Listed are 9 crystals that contain lanthanum with their mean nearest-neighbour distance, bulk modulus and elastic constant C13, as calculated by MACE-MPA-0+D3(BJ) in MACE 0.3.16.

```json
[
  {"crystal": "LaTi2AgO6 (P4/mmm)", "mean nearest-neighbour distance (Å)": 2.094, "bulk modulus (GPa)": 201.16, "C13 (GPa)": 145.4},
  {"crystal": "LaSc2N3 (P-3m1)", "mean nearest-neighbour distance (Å)": 2.332, "bulk modulus (GPa)": 170.98, "C13 (GPa)": 101.8},
  {"crystal": "LaAl2BiO6 (P-3m1)", "mean nearest-neighbour distance (Å)": 1.965, "bulk modulus (GPa)": 156.83, "C13 (GPa)": 144.4},
  {"crystal": "LaYAl2O6 (P-3m1)", "mean nearest-neighbour distance (Å)": 1.950, "bulk modulus (GPa)": 153.85, "C13 (GPa)": 138.2},
  {"crystal": "LaSc2RuO6 (R3)", "mean nearest-neighbour distance (Å)": 2.073, "bulk modulus (GPa)": 131.35, "C13 (GPa)": 99.6},
  {"crystal": "LaSc2BiO6 (R3)", "mean nearest-neighbour distance (Å)": 2.143, "bulk modulus (GPa)": 114.06, "C13 (GPa)": 65.4},
  {"crystal": "NaLaTe2 (R-3m)", "mean nearest-neighbour distance (Å)": 3.207, "bulk modulus (GPa)": 28.31, "C13 (GPa)": 16.8},
  {"crystal": "La2GeI2 (R-3m)", "mean nearest-neighbour distance (Å)": 3.152, "bulk modulus (GPa)": 26.30, "C13 (GPa)": 12.4},
  {"crystal": "La2GeBr2 (R-3m)", "mean nearest-neighbour distance (Å)": 3.065, "bulk modulus (GPa)": 20.36, "C13 (GPa)": 6.9}
]
```

A general tendency is seen: as the bulk modulus becomes higher, the elastic constant C13 mostly becomes higher too. One departure from this is found for LaSc2N3 compared with LaAl2BiO6. The bulk modulus is higher for LaSc2N3 (170.98 GPa against 156.83 GPa), but the elastic constant C13 is lower (101.8 GPa against 144.4 GPa). The highest elastic constant C13 in the table is found for LaTi2AgO6 (145.4 GPa), the lowest for La2GeBr2 (6.9 GPa).

These results do not show that every crystal listed can be made. Some of them exist only on paper.